## Computed mean nearest-neighbour distance, degree of spin polarisation near the Fermi level and Fermi velocity for crystals that contain iron

For 8 crystals that contain iron, the mean nearest-neighbour distance, degree of spin polarisation near the Fermi level and Fermi velocity were calculated with PBE using VASP, and the results are given in the table.

| crystal | mean nearest-neighbour distance (Å) | degree of spin polarisation (%) | mean Fermi velocity (×10⁵ m/s) |
|---|---|---|---|
| Fe2CoPt (P2/m) | 2.6178 | 66 | 2.73 |
| Fe2NiPt (I4/mmm) | 2.6097 | 47 | 4.35 |
| Fe3Pt (P2/m) | 2.5064 | 56 | 3.56 |
| GaFe2Co (Heusler) | 2.4962 | 60 | 2.79 |
| FeCo2Ni (C2/m) | 2.4882 | 71 | 2.67 |
| FeS (zinc blende) | 2.1446 | 24 | 4.25 |
| MgFeO2 (R-3m) | 2.1170 | 100 | 1.93 |
| AlFePN (P3m1) | 2.0202 | 29 | 2.74 |

An inverse relation between Fermi velocity and degree of spin polarisation near the Fermi level is seen: the crystals with a higher Fermi velocity mostly show a lower degree of spin polarisation near the Fermi level. An exception to this tendency is provided by Fe3Pt and AlFePN: Fe3Pt has the higher Fermi velocity of the two (3.56 ×10⁵ m/s against 2.74 ×10⁵ m/s), yet its degree of spin polarisation near the Fermi level (56 %) is higher than that of AlFePN (29 %). For Fe2CoPt and AlFePN, the Fermi velocity is almost identical (2.73 ×10⁵ m/s against 2.74 ×10⁵ m/s), whereas the degree of spin polarisation near the Fermi level differs clearly (66 % against 29 %). The highest degree of spin polarisation near the Fermi level in the table is found for MgFeO2 (100 %), and the lowest degree of spin polarisation near the Fermi level for FeS (24 %).